# Table of elastic constant C11, shear modulus and bulk modulus, crystals of space group R3m that contain tin

The table lists elastic constant C11, shear modulus and bulk modulus for 16 crystals of space group R3m that contain tin, calculated with GFN1-xTB in tblite.

| crystal | C11 (GPa) | shear modulus (GPa) | bulk modulus (GPa) |
|---|---|---|---|
| GeSnC12 | 715.94 | 180.19 | 337.87 |
| TiSi8SnC10 | 382.86 | 109.65 | 195.19 |
| Si9Sn | 134.21 | 38.89 | 78.54 |
| Si8GeSn | 131.09 | 37.52 | 78.07 |
| Si4Ge5Sn | 119.00 | 33.13 | 71.65 |
| Si3Sn | 117.56 | 32.26 | 73.57 |
| Si6SnC | 143.44 | 31.31 | 97.85 |
| Si7GeSn2 | 107.88 | 28.84 | 70.94 |
| Si2Ge2Sn | 105.51 | 27.05 | 68.10 |
| Si5Sn3 | 98.36 | 26.02 | 65.99 |
| Si2Ge5Sn3 | 94.62 | 24.81 | 62.78 |
| Si3Ge2Sn3 | 94.47 | 23.45 | 63.41 |
| Si3Ge2Sn5 | 85.20 | 20.16 | 59.93 |
| Si3Sn7 | 89.71 | 20.14 | 60.80 |
| SiGe4Sn5 | 85.80 | 18.58 | 61.04 |
| Ge4Sn5Pb | 73.18 | 17.32 | 53.50 |

- A higher elastic constant C11 generally goes with a higher shear modulus, though not in every case.
- The tendency does not hold for Si6SnC and Si8GeSn. Despite a higher elastic constant C11 (143.44 GPa against 131.09 GPa), Si6SnC has a lower shear modulus, 31.31 GPa against 37.52 GPa.
- Mean shear modulus: 107.05 GPa for the 3 crystals that contain carbon, 26.78 GPa for the rest.
- The highest shear modulus in the table belongs to GeSnC12 (180.19 GPa), the lowest to Ge4Sn5Pb (17.32 GPa).